### A comparison of distance to the site's neighbours, density of states near the Fermi level and change in volume per atom across point defects in crystals that contain titanium

This table summarises the distance to the site's neighbours, density of states near the Fermi level and change in volume per atom of 14 point defects in crystals that contain titanium. The values are not measured but were calculated with r2SCAN in the unnamed plane-wave code.

| crystal | crystal structure | defect | mean distance to neighbours (Å) | DOS within 0.4 eV of the Fermi level (states/eV per atom) | change in volume (%) |
|---|---|---|---|---|---|
| Ti | hcp | 5.56% Sr | 3.069 | 1.2 | 5.2 |
| Ti2GaC | P6_3/mmc | 25% Si | 2.692 | 0.5 | 4.7 |
| Hf2Ti4C3N3 | Cm | Si-doped, cell of 24 atoms | 2.341 | 0.3 | 4.6 |
| Ti2Ta2VC5 | R-3m | 16.7% Pb | 2.336 | 0.3 | 2.7 |
| Ti2O3 | R-3c | 16.7% F | 2.260 | 0.3 | 2.0 |
| Ti2SiGe | C2/m | 14.3% In | 2.889 | 0.6 | 1.8 |
| Ti5Se4 | I4/m | Te-doped, cell of 27 atoms | 2.764 | 0.8 | 1.6 |
| TiCdNi | P-62m | 16.7% Au | 2.826 | 0.9 | 1.4 |
| Hf2TiC3 | I4/mmm | B-doped, cell of 30 atoms | 2.324 | 0.2 | 0.7 |
| TiTa3C4 | Pmmm | Hf-doped, cell of 32 atoms | 2.256 | 0.3 | 0.7 |
| TiC | rock salt | Mg-doped, cell of 54 atoms | 2.237 | 0.2 | 0.5 |
| TiNb3N4 | Imm2 | 5% C | 2.206 | 0.4 | 0.3 |
| Ti2Pd | I4/mmm | 5.56% Pt | 2.727 | 0.7 | 0.0 |
| ZrTi2Ga4 | I4/mmm | Nb-doped, cell of 28 atoms | 2.748 | 0.6 | -1.1 |

The mean density of states near the Fermi level is 0.3 states/eV per atom among the 6 crystals that contain carbon and 0.7 states/eV per atom among those that do not. The table shows a broad tendency for the distance to the site's neighbours to follow the density of states near the Fermi level: where the density of states near the Fermi level is higher, the distance to the site's neighbours is usually larger too. TiNb3N4 with 5% C departs from this tendency. Its density of states near the Fermi level is higher than that of B-doped Hf2TiC3 (0.4 states/eV per atom against 0.2 states/eV per atom), yet its distance to the site's neighbours is smaller (2.206 Å against 2.324 Å).